**Calculated electron affinity and minimum direct gap of films with (11-20) faces that contain oxygen**

Calculations with HSE06, run in the unnamed plane-wave code, provide the electron affinity and minimum direct gap of the 9 films with (11-20) faces that contain oxygen below. Before these calculations, a relaxation with PBE fixed the crystal structures.

| crystal | crystal structure | film | electron affinity (eV) | minimum direct gap (eV) |
|---|---|---|---|---|
| KBrO3(11-20) | R3m | 18.1 Å | 1.73 | 5.58 |
| ScAlMgO4(11-20) | R3m | 8.2 Å | 1.60 | 5.04 |
| KSbO3(11-20) | R-3 | 11.0 Å | 3.57 | 3.91 |
| CuScO2(11-20) | P6_3/mmc | 6.5 Å | 1.63 | 3.47 |
| ScInO3(11-20) | R3c | 5.5 Å | 4.17 | 3.26 |
| ZnAlInO4(11-20) | R3m | 8.2 Å | 3.86 | 3.18 |
| AlInO3(11-20) | R3c | 5.2 Å | 4.41 | 2.89 |
| AlInCu2O4(11-20) | P-3m1 | 7.8 Å | 3.75 | 1.49 |
| InCuO2(11-20) | R-3m | 10.1 Å | 3.88 | 1.38 |

AlInO3(11-20) shows the largest electron affinity in the table, at 4.41 eV, while ScAlMgO4(11-20) shows the smallest electron affinity, at 1.60 eV. The minimum direct gap and the electron affinity mostly run in opposite directions: a larger minimum direct gap usually comes with a smaller electron affinity.

Against the trend, the electron affinity of ScInO3(11-20) is larger than that of AlInCu2O4(11-20), 4.17 eV against 3.75 eV, although its minimum direct gap is larger, 3.26 eV against 1.49 eV. The mean electron affinity is 4.01 eV for the 5 crystals that contain indium and 2.13 eV for all other entries.